**Effective electron mass and band gap across a set of crystals that contain silicon**

For 13 crystals that contain silicon I calculated the effective electron mass and band gap with vdW-DF2, using SIESTA 5.4.2. The results are in the table. The crystal structures had been relaxed with PBEsol before these calculations. I took the mean atomic mass directly from the formula, as it did not come out of the calculations.

```
crystal             electron mass (mₑ)  band gap (eV)  mean atomic mass (u)
HfSiGe2O8 (C2/m)                   0.3          2.206                 39.99
Si3Ge3N8 (R3)                      0.4          3.122                 29.59
Si2CO6 (C222)                      0.7          5.949                 18.24
SiSn3O8 (R-3)                      0.2          1.198                 42.68
MgZnSi2N4 (Pc)                     0.3          3.895                 25.24
Zr3Si3N8 (P-6)                     0.5          2.190                 33.57
SnSiO4 (I4_1md)                    0.3          2.369                 35.13
TiSi3C4 (P3m1)                     0.8          1.153                 22.52
Si2GeO6 (C2)                       0.6          4.627                 24.98
Hf3Si3N8 (P-6)                     0.5          2.472                 52.27
SiGe (Imm2)                        0.3          0.676                 50.36
TiSiO4 (I4_1md)                    2.0          1.556                 23.32
Sc2GaInSi4O14 (C2)                 0.6          3.833                 27.76
```

In terms of effective electron mass, TiSiO4 was at the top with 2.0 mₑ and SiSn3O8 at the bottom with 0.2 mₑ. The mean atomic mass and the effective electron mass tended to move in opposite directions: where the mean atomic mass was higher, the effective electron mass was mostly smaller. One exception was Hf3Si3N8: its mean atomic mass was higher than that of MgZnSi2N4 (52.27 u against 25.24 u), yet its effective electron mass was larger (0.5 mₑ against 0.3 mₑ).